Scope: 14 crystals of two elements. Quantities: densities of states near the Fermi level. Method: LDA+SOC, run in GPAW 26.7.0. Structures: relaxed in advance with PBEsol, not with the method used for these values. The column for mean atomic mass follows directly from each formula and involves no calculation of the crystal.

```
crystal,mean atomic mass (u),DOS within 0.2 eV of the Fermi level (states/eV per atom)
Ge7C (P3m1),65.05,0.08
HfC (rock salt),95.25,0.13
ZrC (rock salt),51.62,0.15
Be3Ga (P-6m2),24.19,0.20
Pt2Si (P-62m),139.41,0.20
AuC6 (P6/mmm),38.43,0.21
PtGe (P-6m2),133.86,0.21
Ga3Ni2 (P-3m1),65.31,0.28
Be3In (P-6m2),35.46,0.30
Be3Al (P-6m2),13.50,0.30
TaB2 (P6/mmm),67.52,0.32
HfZn2 (cubic Laves),103.08,1.12
HfTa2 (cubic Laves),180.13,1.82
HfV2 (cubic Laves),93.46,1.85
```

The density of states near the Fermi level is highest for HfV2, at 1.85 states/eV per atom, and lowest for Ge7C, at 0.08 states/eV per atom. For these crystals, the density of states near the Fermi level is not a useful indicator of the mean atomic mass. HfTa2 and HfV2 have nearly the same density of states near the Fermi level (1.82 states/eV per atom and 1.85 states/eV per atom) but clearly different mean atomic masses (180.13 u and 93.46 u). The density of states near the Fermi level is not monotonic down the group in the series Be3Al 0.30 states/eV per atom, Be3Ga 0.20 states/eV per atom, Be3In 0.30 states/eV per atom. For the 4 crystals that contain hafnium, the mean density of states near the Fermi level is 1.23 states/eV per atom, compared with 0.23 states/eV per atom for the others.